The maximum atomic spin moment and maximum gap near the Fermi level given here for 10 point defects in crystals that contain molybdenum come from PBE calculations in CP2K 2026.2. Structures had been relaxed with PBEsol before these calculations.

| crystal | crystal structure | defect | max. spin moment of an atom (μB) | max. gap near the Fermi level (eV) |
|---|---|---|---|---|
| MoSe2 | – | 7.14% P, sheet | 0.439 | 1.30 |
| Zr2WMoO10 | Cm | 5% N | 0.687 | 0.60 |
| Rb2AgMoCl6 | Fm-3m | Se-doped, cell of 30 atoms | 2.853 | 0.57 |
| W2MoS6 | – | Mo-on-S antisite (next to 2 Mo and 1 W), sheet, cell of 27 atoms | 2.172 | 0.56 |
| ScTlMo2O8 | P-3m1 | 4.17% P | 0.706 | 1.71 |
| MoPO5 | P4/n | P-on-Mo antisite, cell of 28 atoms | 0.968 | 1.90 |
| Sr2NiMoO6 | I4/m | Sr vacancy, cell of 39 atoms | 1.253 | 0.28 |
| W3MoO12 | P4mm | 8.33% N | 0.463 | 0.34 |
| WMoSe4 | – | W vacancy, sheet, cell of 35 atoms | 0.000 | 0.85 |
| AlCuMo2O8 | P2 | O vacancy (site 2 of 4), cell of 23 atoms | 0.000 | 0.41 |

The maximum gap near the Fermi level ranges from 0.28 eV for the Sr vacancy in Sr2NiMoO6 to 1.90 eV for the P-on-Mo antisite in MoPO5. Knowing the maximum atomic spin moment says little here about the maximum gap near the Fermi level.